## Table of band gap, formation energy, bulk modulus and lattice parameter a for crystals of space group Fd-3m that contain oxygen

We ran PBE calculations in the unnamed plane-wave code for 9 crystals of space group Fd-3m that contain oxygen. The table shows the resulting band gap, formation energy, bulk modulus and lattice parameter a.

```
crystal,band gap (eV),formation energy (eV/atom),bulk modulus (GPa),a (Å)
LiReO4,4.146,-1.85,34.09,8.820
KTe2O6,0.000,-1.11,98.83,10.504
RbTe2O6,0.000,-1.13,100.36,10.530
MnO2,0.589,-1.64,105.21,8.121
CsSe2O6,0.000,-0.65,109.13,9.951
AgNbO3,0.910,-1.80,118.89,10.518
In3O4,0.000,-1.41,121.20,9.386
La2Si2O7,3.767,-2.82,191.11,10.069
AgPO3,0.280,-1.10,197.89,9.290
```

As a rule, a higher formation energy comes with a smaller band gap. There may be exceptions. Compare AgPO3 (formation energy -1.10 eV/atom, band gap 0.280 eV) with In3O4 (formation energy -1.41 eV/atom, band gap 0.000 eV). AgPO3 has the higher formation energy, yet the larger band gap.